**Distance to the site's neighbours and gap between filled and empty levels of silver-doped crystals that contain oxygen**

PBEsol calculations in the unnamed code supply the distance to the site's neighbours and gap between filled and empty levels for the 12 silver-doped crystals that contain oxygen of this table.

| crystal | crystal structure | defect | mean distance to neighbours (Å) | gap between filled and empty levels (eV) |
|---|---|---|---|---|
| CaHf2PbO6 | Imm2 | Ag-doped, cell of 40 atoms | 2.54 | 0.000 |
| BaTiO3 | Amm2 | Ag-doped, cell of 40 atoms | 2.09 | 0.000 |
| Mg2ZnCd3O6 | Cm | Ag-doped, cell of 24 atoms | 2.18 | 0.000 |
| MgZn5O6 | P3m1 | Ag-doped, cell of 36 atoms | 2.21 | 0.000 |
| MgZnGe2O6 | R3 | Ag-doped, cell of 40 atoms | 2.14 | 0.000 |
| SiGeO4 | Cmmm | Ag-doped, −1.5% biaxial strain in the (001) plane, cell of 48 atoms | 1.99 | 0.099 |
| MgZnO2 | P-4m2 | Ag-doped, cell of 32 atoms | 2.19 | 0.142 |
| SiO2 | Ibam | Ag-doped, cell of 54 atoms | 1.97 | 0.191 |
| TiO2 | I4_1/amd | Ag-doped, cell of 30 atoms | 2.04 | 0.282 |
| ZrO2 | P2_1/c | Ag-doped, cell of 24 atoms | 2.21 | 0.295 |
| KSbO3 | R-3 | Ag-doped, cell of 40 atoms | 2.74 | 1.889 |
| Na2Be2O3 | P2_1/c | Ag-doped, cell of 28 atoms | 2.32 | 3.061 |

In this table, the gap between filled and empty levels and the distance to the site's neighbours show no clear relation.